In the table, calculated values of the ionisation energy and minimum direct gap are given for 7 films with (11-20) faces. The calculations were performed with GPAW 26.7.0 with local orbitals at the LDA level. Prior to these calculations, the structures were relaxed with PBE.

<table>
<tr><th>crystal</th><th>crystal structure</th><th>film</th><th>ionisation energy (eV)</th><th>minimum direct gap (eV)</th></tr>
<tr><td>MgTe(11-20)</td><td>wurtzite</td><td>4.6 Å</td><td>6.21</td><td>3.1</td></tr>
<tr><td>GaAlP2(11-20)</td><td>P3m1</td><td>3.9 Å</td><td>5.91</td><td>2.2</td></tr>
<tr><td>AlGa2P3(11-20)</td><td>P3m1</td><td>3.9 Å</td><td>5.84</td><td>2.1</td></tr>
<tr><td>CdHgSeS(11-20)</td><td>R3m</td><td>4.3 Å</td><td>5.88</td><td>1.6</td></tr>
<tr><td>GaInSb2(11-20)</td><td>P3m1</td><td>4.5 Å</td><td>5.11</td><td>1.3</td></tr>
<tr><td>PbSnS2(11-20)</td><td>R-3m</td><td>8.4 Å</td><td>4.65</td><td>1.1</td></tr>
<tr><td>In2SbAs(11-20)</td><td>P3m1</td><td>9.1 Å</td><td>5.00</td><td>0.9</td></tr>
</table>

A tendency is observed for the minimum direct gap to be larger where the ionisation energy is higher. CdHgSeS(11-20) goes against this: its ionisation energy is higher than that of AlGa2P3(11-20) (5.88 eV against 5.84 eV), yet its minimum direct gap is smaller (1.6 eV against 2.1 eV). Of all entries, MgTe(11-20) has the highest ionisation energy and PbSnS2(11-20) the lowest, with 6.21 eV and 4.65 eV respectively.